Calculations with PBEsol in VASP 6.6.1 provided the volume per atom, elastic constant C12 and elastic constant C11 of the 9 crystals that contain platinum listed here.

| crystal | volume per atom (Å³) | C12 (GPa) | C11 (GPa) |
|---|---|---|---|
| Li2Pt (P6_3/mmc) | 13.143 | 55.86 | 118 |
| Cu2Pt (antifluorite) | 15.530 | 148.04 | 141 |
| InPtSn (half-Heusler) | 21.880 | 84.41 | 151 |
| MnPtP (half-Heusler) | 16.074 | 153.77 | 156 |
| LiAl2Pt (Heusler) | 13.751 | 112.60 | 178 |
| Pt2BrN (P-4m2) | 16.180 | 79.96 | 185 |
| Al2CuPt (P4/mmm) | 13.669 | 86.21 | 258 |
| Al8Pt3Ru5 (Pm-3m) | 13.374 | 142.17 | 377 |
| Pt5Mo (P-62m) | 14.996 | 221.01 | 447 |

In this table, the elastic constant C11 and the volume per atom show no clear relation.